The following table contains density of states near the Fermi level and distance to the site's neighbours for 10 point defects in crystals that contain thallium. The values were calculated with VASP 6.6.1 at the PBE level.

\begin{tabular}{lrrrr}
\hline
crystal & crystal structure & defect & DOS within 0.4 eV of the Fermi level (states/eV per atom) & mean distance to neighbours (Å) \\
\hline
TlCu2Te2 & I4/mmm & Ni-doped, cell of 25 atoms & 0.41 & 2.6901 \\
In3TlBi3Sb & Amm2 & 16.7\% Zn & 0.44 & 2.9350 \\
LiTlPd2 & I4/mmm & Pb-doped, cell of 32 atoms & 0.28 & 2.8790 \\
Tl & hcp & Pb-doped, −1\% biaxial strain in the (0001) plane, cell of 36 atoms & 0.46 & 3.5313 \\
YMgTl & P-62m & 16.7\% Al & 0.42 & 3.2719 \\
MnCrTl2Cl6 & P4/mmm & 8.33\% O & 0.22 & 1.8505 \\
InTl & R-3m & 25\% Cd & 0.50 & 3.4251 \\
Li4La2InTl & R-3m & Zn-doped, cell of 32 atoms & 0.46 & 3.0620 \\
Tl2Au & I4/mcm & 6.25\% Pb & 0.45 & 3.5754 \\
Tl6BiSb5 & P-4m2 & Pb-doped, cell of 24 atoms & 0.24 & 2.9995 \\
\hline
\end{tabular}

Of all entries, the density of states near the Fermi level is highest for InTl with 25% Cd (0.50 states/eV per atom) and lowest for MnCrTl2Cl6 with 8.33% O (0.22 states/eV per atom). Where the distance to the site's neighbours is larger, the density of states near the Fermi level is, as a rule, higher too. This tendency is not followed by Tl2Au with 6.25% Pb and InTl with 25% Cd. Although Tl2Au with 6.25% Pb has the larger distance to the site's neighbours (3.5754 Å against 3.4251 Å), its density of states near the Fermi level is lower (0.45 states/eV per atom against 0.50 states/eV per atom). The density of states near the Fermi level is 0.44 states/eV per atom for In3TlBi3Sb with 16.7% Zn and 0.28 states/eV per atom for Pb-doped LiTlPd2, a clear difference, even though the distance to the site's neighbours is almost the same (2.9350 Å and 2.8790 Å). The mean density of states near the Fermi level amounts to 0.47 states/eV per atom among the 3 crystals that contain indium and to 0.35 states/eV per atom among the rest.